## Calculated lattice parameter b and lattice parameter c for crystals of space group P2/c

I calculated the lattice parameter b and lattice parameter c for 8 crystals of space group P2/c with PET-MAD-S 1.6+D3(BJ), using UPET, and put the results in the table below.

```
crystal,b (Å),c (Å)
YTaO4,5.42,5.29
InAgW2O8,5.79,5.03
YScAlN3,6.33,5.53
HfCl4,7.33,6.22
ZrCl4,7.34,6.25
ZrBr4,7.74,6.57
ZrI4,8.32,7.07
HfI4,8.32,7.05
```

Going down the group in ZrCl4 7.34 Å, ZrBr4 7.74 Å, ZrI4 8.32 Å, the lattice parameter b rises with each step. Crystals with a larger lattice parameter b mostly have a larger lattice parameter c as well, though not in every case. InAgW2O8 and YTaO4 go against it. The lattice parameter b of InAgW2O8 is larger than that of YTaO4 (5.79 Å and 5.42 Å), but the lattice parameter c of InAgW2O8 is smaller: 5.03 Å compared with 5.29 Å. The 3 crystals that contain zirconium have a mean lattice parameter b of 7.80 Å. The rest come to 6.64 Å.